The table below lists the Young's modulus, elastic constant C12 and elastic constant C33 of 10 crystals that contain phosphorus. All values were calculated with PBE in VASP. Whether all of these crystals can be made is not shown by calculations of this kind, and some of them exist only on paper.

```
crystal,Young's modulus (GPa),C12 (GPa),C33 (GPa)
Al3SbPN (P3m1),63.6,46,163
Sc2PI3 (P4/mmm),67.5,24,125
Hf2P2S (P-3m1),72.8,42,154
Al3GaSb2P2 (P-4m2),90.8,25,91
Al3SbAsP (P3m1),92.9,38,131
YCd4PO4 (P4/mmm),94.6,88,138
Al2Ga4As3P3 (P3m1),109.1,45,156
Al3AsP2 (P3m1),112.1,48,154
Al2Ga2PN3 (P3m1),198.7,86,279
Lu2PN (P4/mmm),212.1,64,255
```

A higher elastic constant C12 mostly goes with a higher elastic constant C33 in this table, but not in every case. The trend does not hold everywhere. Compared with Al3SbPN, YCd4PO4 has a higher elastic constant C12 (88 GPa against 46 GPa), but its elastic constant C33 is lower (138 GPa against 163 GPa). The table can be split into the 3 crystals that contain nitrogen and the rest. The mean elastic constant C12 is 65 GPa for the first group and 44 GPa for the second.